## Table of effective electron mass and band gap for crystals that contain oxygen

Values of effective electron mass and band gap are given for 7 crystals that contain oxygen. They were obtained from RPBE calculations run in GPAW. Crystal structures were relaxed beforehand with PBEsol. The mean atomic mass is not a calculated result. It follows from the chemical formula.

| crystal | structure | electron mass (mₑ) | band gap (eV) | mean atomic mass (u) |
|---|---|---|---|---|
| SiO2 | rutile | 0.441 | 5.2 | 20.03 |
| Sr2TaGaO6 | Fm-3m | 1.096 | 4.1 | 52.19 |
| LuGaO3 | Imm2 | 0.327 | 3.4 | 58.54 |
| SiGeO4 | P2_1/c | 0.354 | 2.8 | 27.45 |
| Sr2VGaO6 | Fm-3m | 1.592 | 1.5 | 39.19 |
| Mg2ZnCdO4 | P3m1 | 0.259 | 1.1 | 36.30 |
| ZnCo5O8 | F-43m | 0.517 | 0.4 | 34.86 |

Within this set, the effective electron mass gives no useful indication of the band gap. The band gap ranges from 0.4 eV for ZnCo5O8 to 5.2 eV for SiO2.